### Crystals of space group P-4m2 compared by density, minimum direct gap and mean nearest-neighbour distance

Calculated values of density, minimum direct gap and mean nearest-neighbour distance are tabulated for 9 crystals of space group P-4m2. The method is PBE+D3(BJ) and the program CP2K 2026.2.

| crystal | density (g/cm³) | minimum direct gap (eV) | mean nearest-neighbour distance (Å) |
|---|---|---|---|
| Cd2TeSe | 5.6 | 0.5 | 2.7177 |
| InAlSb2 | 5.0 | 0.5 | 2.7231 |
| GaInP2 | 4.5 | 0.9 | 2.4253 |
| Al2AsP | 3.1 | 1.5 | 2.3953 |
| Al4As3P | 3.4 | 1.5 | 2.4253 |
| MgZnTe2 | 4.6 | 1.6 | 2.6957 |
| CdHgCl4 | 4.7 | 1.8 | 2.5415 |
| AlBN2 | 3.4 | 3.1 | 1.7106 |
| GaAl3N4 | 4.0 | 3.4 | 1.9009 |

There is a general tendency for the minimum direct gap to decrease as the mean nearest-neighbour distance increases. The tendency does not hold for MgZnTe2 and GaInP2. Although MgZnTe2 has the larger mean nearest-neighbour distance of the two (2.6957 Å, 2.4253 Å), its minimum direct gap of 1.6 eV is larger than the 0.9 eV of GaInP2.